Calculated minimum direct gaps of crystals that contain tin

Below we give the minimum direct gaps for 15 crystals that contain tin, as calculated with LDA in PySCF. The geometries stem from an earlier relaxation at the r2SCAN+rVV10 level. The mean atomic mass does not come from the calculations but follows directly from the formula.

| crystal | structure | mean atomic mass (u) | minimum direct gap (eV) |
|---|---|---|---|
| SnS2 | CdI2 type | 61 | 1.59 |
| HfPt2SnS8 | P2/m | 79 | 1.05 |
| PtSnSe2S2 | Pm | 89 | 0.99 |
| GeSnS4 | P-3m1 | 53 | 1.07 |
| SnO | Pmn2_1 | 67 | 2.04 |
| GeSnS2 | P4mm | 64 | 0.55 |
| GeSnSeS | P2_1/m | 76 | 0.86 |
| PtSn3SeS7 | P3m1 | 71 | 1.10 |
| SnPBr | P3m1 | 77 | 1.01 |
| HfPt2SnSe8 | P2/m | 110 | 0.67 |
| Ge4SnTe4Se | R3m | 100 | 0.61 |
| GeSnO2 | P4mm | 56 | 1.88 |
| SnS | P4/nmm | 75 | 0.42 |
| GeSnO4 | P-3m1 | 43 | 1.90 |
| SnSb2Te4 | R-3m | 125 | 0.19 |

With 2.04 eV, SnO reaches the largest minimum direct gap of the set. SnSb2Te4 marks the other end with 0.19 eV. The minimum direct gap and the mean atomic mass run in opposite directions: where the minimum direct gap is larger, the mean atomic mass is usually lower. One exception is HfPt2SnS8: its minimum direct gap is larger than that of GeSnS2 (1.05 eV against 0.55 eV), yet its mean atomic mass is higher (79 u against 64 u). For the 3 entries that contain oxygen, the average minimum direct gap comes to 1.94 eV, while the remaining entries average 0.84 eV.